### Computed Poisson's ratio and transverse speed of sound of selected crystals that contain selenium

For 10 crystals that contain selenium, the Poisson's ratio and transverse speed of sound given here were calculated with rev-vdW-DF2, using CP2K.

```
crystal             Poisson's ratio  transverse speed of sound (km/s)
Ge2SeS (R-3m)                 0.198                             3.046
Cd2TeSe (P4/mmm)              0.307                             1.893
Hg2TeSe (R3m)                 0.376                             1.191
Hg2SeS (P-4m2)                0.393                             1.227
K3BaSe2Br (P4/mmm)            0.270                             1.939
BaSe3 (P4/mbm)                0.249                             2.196
BaSe3 (Cmcm)                  0.330                             1.333
Pb2TeSe (P4/mmm)              0.253                             1.794
HfSe2 (Pa-3)                  0.332                             2.085
Ge2SeS (Pm)                   0.242                             2.339
```

Taken as a whole, the table shows a tendency for the transverse speed of sound to be lower in crystals whose Poisson's ratio is higher. For HfSe2 (Poisson's ratio 0.332, transverse speed of sound 2.085 km/s) and Pb2TeSe (Poisson's ratio 0.253, transverse speed of sound 1.794 km/s), the tendency fails: the higher Poisson's ratio belongs to HfSe2, yet its transverse speed of sound is higher. The Poisson's ratio ranges from 0.198 for Ge2SeS (R-3m) to 0.393 for Hg2SeS. BaSe3 (Cmcm) and HfSe2 have nearly the same Poisson's ratio, 0.330 and 0.332, but clearly different transverse speeds of sound, 1.333 km/s and 2.085 km/s.